Below are band gaps of 21 crystals that contain arsenic. The values come from r2SCAN0 calculations run in VASP 6.6.1. These calculations start from structures relaxed with r2SCAN. The mass column is derived from the formula alone.

| crystal | structure | band gap (eV) | mean atomic mass (u) |
|---|---|---|---|
| Cd2GeSnAsP3 | P1 | 1.956 | 73 |
| ZnSnAs2 | Amm2 | 0.791 | 83 |
| Al2In4SbAs5 | Cm | 1.331 | 84 |
| Ga4SbAs2P | P-42m | 1.738 | 73 |
| MgHgGePbAs4 | I-4 | 0.318 | 101 |
| Cd2Sn2AsP3 | C2 | 1.730 | 79 |
| In5Sb3As2 | Imm2 | 0.820 | 109 |
| KAs4IO6 | P6/mmm | 4.644 | 47 |
| Ga6Sb2AsP3 | P3m1 | 1.199 | 69 |
| Al4SbAs2P | P-42m | 2.056 | 51 |
| GaAs | wurtzite | 2.204 | 72 |
| AlGa2As3 | P3m1 | 2.549 | 65 |
| NbCd2SbAs4 | Pmm2 | 0.000 | 92 |
| GaIn2AsP2 | Cc | 2.229 | 73 |
| KAs4BrO6 | P6/mmm | 5.348 | 43 |
| Ga2InAsP2 | Cc | 2.647 | 65 |
| KAs4ClO6 | P6/mmm | 5.705 | 39 |
| Al5Sb3As2 | Imm2 | 2.390 | 65 |
| AlGaInAs3 | P3m1 | 1.924 | 73 |
| Al3AsPN | Imm2 | 2.147 | 33 |
| Ga3AsP2 | Cc | 3.012 | 58 |

- Band gap ranges from 0.000 eV for NbCd2SbAs4 to 5.705 eV for KAs4ClO6.
- A higher mean atomic mass generally goes with a smaller band gap, though not in every case.
- An exception: Ga2InAsP2 has a higher mean atomic mass than Al3AsPN (65 u, 33 u), while its band gap of 2.647 eV is larger than the 2.147 eV of Al3AsPN.
- Cd2GeSnAsP3 is also an exception: it has the higher mean atomic mass (73 u against 69 u for Ga6Sb2AsP3), yet its band gap is larger, at 1.956 eV against 1.199 eV.
- The series KAs4ClO6 5.705 eV, KAs4BrO6 5.348 eV, KAs4IO6 4.644 eV shows band gap decreasing at every step down the group.